# Calculated bulk modulus, shear modulus, minimum optical phonon frequency and minimum direct gap for crystals that contain selenium

Table lists 10 crystals that contain selenium with bulk modulus, shear modulus, minimum optical phonon frequency and minimum direct gap, calculated with r2SCAN+D3(BJ) in VASP.

```
crystal,bulk modulus (GPa),shear modulus (GPa),min. optical phonon at Γ (cm⁻¹),minimum direct gap (eV)
Al2TeSe (P6_3mc),27.5,16.6,18.4,1.842
WSe2 (P6_3/mmc),53.7,39.2,22.7,1.607
SiSe2 (CdI2 type),40.9,28.1,134.2,1.482
SnSe2 (CdI2 type),32.5,19.9,123.0,1.477
ZrSe2 (CdI2 type),34.6,24.1,116.5,1.336
InSe (R3m),26.4,15.2,40.5,0.822
In2TeSe (P6_3mc),23.8,13.4,16.1,0.582
BiSbSe3 (R3m),35.0,21.7,45.6,0.380
SbAsTeSe2 (P2/m),33.7,21.4,-89.1,0.309
Sb4TeSe5 (Cm),33.0,20.9,40.4,0.281
```

In most rows a higher bulk modulus goes with a higher shear modulus. BiSbSe3 and ZrSe2 go against the trend. Bulk modulus: 35.0 GPa and 34.6 GPa. Shear modulus: 21.7 GPa and 24.1 GPa, so the shear modulus of BiSbSe3 is lower. 4 crystals contain tellurium. Their mean bulk modulus is 29.5 GPa, against 37.2 GPa for the rest.

In the table below, a negative phonon frequency stands for an imaginary one. Where such a value appears, the structure is not stable as given.